This section collects mean nearest-neighbour distance, net spin moment per atom and work function for 14 single layers. All values are my own PBEsol results from VASP.

| crystal | mean nearest-neighbour distance (Å) | net moment per atom (μB) | work function (eV) |
|---|---|---|---|
| CoO2 | 1.85 | 0.33 | 7.63 |
| CuCl2 | 2.26 | 0.32 | 6.36 |
| FeClO | 2.04 | 1.31 | 6.31 |
| CuBr2 | 2.54 | 0.31 | 6.12 |
| CoCl2 | 2.38 | 1.00 | 6.01 |
| VSnS4 | 2.40 | 0.11 | 5.92 |
| TiVS4 | 2.35 | 0.03 | 5.58 |
| FeCl2 | 2.42 | 1.33 | 5.39 |
| VPS4 | 2.11 | 0.32 | 5.18 |
| TiCl3 | 2.40 | 0.25 | 5.10 |
| MgFeI3Cl | 2.65 | 0.67 | 4.95 |
| MnS | 2.21 | 0.57 | 4.86 |
| NbCoSe4 | 2.44 | 0.07 | 4.76 |
| MnAlP2S6 | 2.15 | 0.40 | 4.05 |

Sorting by mean nearest-neighbour distance does not bring the net spin moment per atom into any clear order. The 3 crystals that contain iron have a mean net spin moment per atom of 1.10 μB, against 0.34 μB for the others. With mean nearest-neighbour distance values of 2.38 Å and 2.35 Å, CoCl2 and TiVS4 are almost equal in this respect, yet their net spin moment per atom differs clearly: 1.00 μB against 0.03 μB. FeCl2 has the largest net spin moment per atom in the table, at 1.33 μB, and TiVS4 the smallest, at 0.03 μB.